Data set: bulk modulus, density and Young's modulus of crystals of four elements

Included here are 10 crystals of four elements, each with its bulk modulus, density and Young's modulus. The calculations were carried out in the unnamed code at the PBEsol level.

| crystal | structure | bulk modulus (GPa) | density (g/cm³) | Young's modulus (GPa) |
|---|---|---|---|---|
| Sr2VReS6 | Fm-3m | 91 | 5.001 | 79 |
| SiGe3Sn2N8 | C2 | 158 | 5.839 | 195 |
| Th4As3PTe4 | I-42m | 85 | 8.963 | 105 |
| Mg2AlCuSe4 | I-42m | 58 | 3.999 | 53 |
| AlIn2Sb2P | P3m1 | 52 | 4.978 | 65 |
| Zn2Hg2SeS3 | P3m1 | 64 | 6.387 | 58 |
| ZrHfGe2O8 | I-4 | 227 | 7.264 | 247 |
| Zr2HfNbN4 | P-6m2 | 284 | 9.347 | 408 |
| TiNb2GeC4 | P3m1 | 181 | 5.597 | 129 |
| TiW2CN2 | Cm | 372 | 12.749 | 654 |

At 654 GPa, the Young's modulus of TiW2CN2 is the highest in the table, whereas that of Mg2AlCuSe4, at 53 GPa, is the lowest. On the whole, bulk modulus and Young's modulus rise together: where the bulk modulus is higher, the Young's modulus tends to be higher as well. One counter-example is Sr2VReS6, whose bulk modulus of 91 GPa is higher than the 85 GPa of Th4As3PTe4. Even so, its Young's modulus is lower, at 79 GPa compared with 105 GPa. Taking only the 3 crystals that contain nitrogen, the mean Young's modulus comes to 419 GPa. The other crystals give a mean of 105 GPa.